### Crystals of space group Pmm2: Fermi velocity, density of states near the Fermi level, mean nearest-neighbour distance and density

This table contains Fermi velocity, density of states near the Fermi level, mean nearest-neighbour distance and density of 13 crystals of space group Pmm2. The values come from PBE calculations run in CP2K 2026.2.

| crystal | mean Fermi velocity (×10⁵ m/s) | DOS within 0.2 eV of the Fermi level (states/eV per atom) | mean nearest-neighbour distance (Å) | density (g/cm³) |
|---|---|---|---|---|
| YZrTaV | 2.83 | 1.10 | 2.90 | 8.096 |
| ZrTiTaV | 2.92 | 1.46 | 2.80 | 8.628 |
| TiAl3 | 4.39 | 0.67 | 2.79 | 3.292 |
| Li2TiTa | 3.94 | 0.72 | 2.73 | 5.811 |
| Ta2SiGe | 6.73 | 0.37 | 2.69 | 11.607 |
| Al3Ir | 4.89 | 0.25 | 2.67 | 7.750 |
| TiNbSi2 | 4.51 | 0.60 | 2.61 | 5.323 |
| Hf2TeN | 3.74 | 0.47 | 2.51 | 11.464 |
| NiIrSi2 | 5.33 | 0.29 | 2.38 | 9.983 |
| InBSbAs | 6.38 | 0.47 | 2.32 | 5.615 |
| TiTaC2 | 2.70 | 0.81 | 2.23 | 9.369 |
| TaWC2 | 3.64 | 0.62 | 2.21 | 14.743 |
| AlBPN | 8.41 | 0.16 | 1.80 | 3.039 |

A higher Fermi velocity mostly goes with a lower density of states near the Fermi level in this table. Compared with TiTaC2, ZrTiTaV has a higher Fermi velocity (2.92 ×10⁵ m/s against 2.70 ×10⁵ m/s) but a higher density of states near the Fermi level (1.46 states/eV per atom against 0.81 states/eV per atom), contrary to the tendency.

TiAl3 and Hf2TeN also depart from the tendency. TiAl3 has the higher Fermi velocity, 4.39 ×10⁵ m/s compared with 3.74 ×10⁵ m/s, but its density of states near the Fermi level of 0.67 states/eV per atom is higher than the 0.47 states/eV per atom of Hf2TeN. The density of states near the Fermi level ranges from 0.16 states/eV per atom for AlBPN to 1.46 states/eV per atom for ZrTiTaV.